Films that contain platinum and their calculated surface energy and mean nearest-neighbour distance

The table below lists the surface energy and mean nearest-neighbour distance of 15 films that contain platinum, which we calculate with PET-OMAD-S in UPET.

| crystal | crystal structure | film | surface energy (J/m²) | mean nearest-neighbour distance (Å) |
|---|---|---|---|---|
| PdPtTe4(001) | P2_1/c | 6.6 Å | 0.3 | 2.677 |
| PdPtSnSb(11-20) | P3m1 | 4.1 Å | 0.8 | 2.624 |
| InPt2As(100) | Pmn2_1 | 3.7 Å | 0.9 | 2.496 |
| Pt2TeS(010) | P2_1/m | 5.7 Å | 0.9 | 2.373 |
| CuPtSn2(10-10) | P-3m1 | 3.5 Å | 0.9 | 2.605 |
| SrPtAs(11-20) | P6_3/mmc | 6.5 Å | 1.0 | 2.658 |
| CdPt2Sn(11-20) | P-6m2 | 6.2 Å | 1.1 | 2.663 |
| LiLu2Pt(110) | Heusler | 7.2 Å | 1.2 | 2.877 |
| PtGe(100) | Pnma | 8.7 Å | 1.5 | 2.469 |
| Pt2Ge(10-10) | P-62m | 11.8 Å | 1.5 | 2.478 |
| PdPtGe2(010) | Pmc2_1 | 12.3 Å | 1.7 | 2.463 |
| Cu2Pt(010) | P2_1/m | 6.8 Å | 2.0 | 2.495 |
| PdPtSi2(010) | Pmc2_1 | 12.1 Å | 2.1 | 2.397 |
| VPt2(001) | Immm | 4.2 Å | 2.5 | 2.659 |
| NbPt2(010) | Immm | 4.0 Å | 2.8 | 2.654 |

The surface energy is highest for NbPt2(010), at 2.8 J/m², and lowest for PdPtTe4(001), at 0.3 J/m². The table shows no clear relation between the mean nearest-neighbour distance and the surface energy.